### Calculated density, volume per atom and bulk modulus for crystals that contain magnesium

Listed here are 7 crystals that contain magnesium together with their density, volume per atom and bulk modulus, each obtained from a PBE calculation in the unnamed plane-wave code.

```
crystal,density (g/cm³),volume per atom (Å³),bulk modulus (GPa)
Mg3CdO4 (P2/m),4.817,10.74,140.31
Sr2MgReO6 (Fm-3m),6.351,12.60,131.38
MgGeO3 (C2/m),4.257,11.31,114.53
Ca2Mg4AsN3 (Cm),3.077,15.88,76.70
Mg3SnO (Pm-3m),4.070,16.94,69.62
LuMg3 (Cu3Au type),4.201,24.50,40.76
MgZn2HgTe4 (P-4m2),5.538,32.46,38.25
```

The bulk modulus and the volume per atom largely move against each other, and a smaller volume per atom is found mostly among the crystals whose bulk modulus is higher. Among the crystals that break the pattern are Sr2MgReO6 and MgGeO3, where a higher bulk modulus for Sr2MgReO6 (131.38 GPa against 114.53 GPa) goes with a larger volume per atom (12.60 Å³ against 11.31 Å³). At 140.31 GPa, the bulk modulus of Mg3CdO4 is the highest listed, whereas that of MgZn2HgTe4, at 38.25 GPa, is the lowest.